Computed minimum direct gap, electron affinity and ionisation energy for films with (11-20) faces

The table below lists the minimum direct gap, electron affinity and ionisation energy of 10 films with (11-20) faces, calculated with HSE06 in VASP. The geometries come from an earlier relaxation with PBE.

<table>
<tr><th>crystal</th><th>crystal structure</th><th>film</th><th>minimum direct gap (eV)</th><th>electron affinity (eV)</th><th>ionisation energy (eV)</th></tr>
<tr><td>MgZnO2(11-20)</td><td>P3m1</td><td>8.2 Å</td><td>3.70</td><td>3.193</td><td>6.891</td></tr>
<tr><td>Al2PN(11-20)</td><td>R3m</td><td>7.0 Å</td><td>2.20</td><td>3.602</td><td>5.794</td></tr>
<tr><td>BeTe(11-20)</td><td>wurtzite</td><td>12.0 Å</td><td>3.03</td><td>2.805</td><td>5.838</td></tr>
<tr><td>Ca2HN(11-20)</td><td>P-3m1</td><td>5.3 Å</td><td>1.27</td><td>1.688</td><td>2.906</td></tr>
<tr><td>Al2GaSb3(11-20)</td><td>P3m1</td><td>6.6 Å</td><td>0.94</td><td>4.624</td><td>5.230</td></tr>
<tr><td>KYS2(11-20)</td><td>R-3m</td><td>4.1 Å</td><td>4.01</td><td>1.986</td><td>6.000</td></tr>
<tr><td>GaIn2Sb2As(11-20)</td><td>P3m1</td><td>6.7 Å</td><td>1.20</td><td>4.248</td><td>5.127</td></tr>
<tr><td>ScAlN2(11-20)</td><td>P3m1</td><td>10.0 Å</td><td>3.20</td><td>1.760</td><td>4.919</td></tr>
<tr><td>GaInSbAs(11-20)</td><td>P3m1</td><td>6.6 Å</td><td>1.62</td><td>4.115</td><td>5.426</td></tr>
<tr><td>RhAgO2(11-20)</td><td>R-3m</td><td>6.2 Å</td><td>1.52</td><td>4.080</td><td>5.414</td></tr>
</table>

As a rule, though with some exceptions, the ionisation energy is higher for crystals whose minimum direct gap is larger. Compared with GaInSbAs(11-20), ScAlN2(11-20) has a larger minimum direct gap (3.20 eV versus 1.62 eV) but a lower ionisation energy (4.919 eV versus 5.426 eV), contrary to the general pattern. In the case of Ca2HN(11-20) and Al2GaSb3(11-20), too, the expected relation does not hold. The minimum direct gap of Ca2HN(11-20) is larger (1.27 eV versus 0.94 eV for Al2GaSb3(11-20)), but the ionisation energy of Ca2HN(11-20) is lower (2.906 eV versus 5.230 eV). At 6.891 eV, MgZnO2(11-20) has the highest ionisation energy in the table, and Ca2HN(11-20), at 2.906 eV, has the lowest. Taken as a group, the 3 crystals that contain nitrogen average 4.540 eV in ionisation energy. The others average 5.704 eV.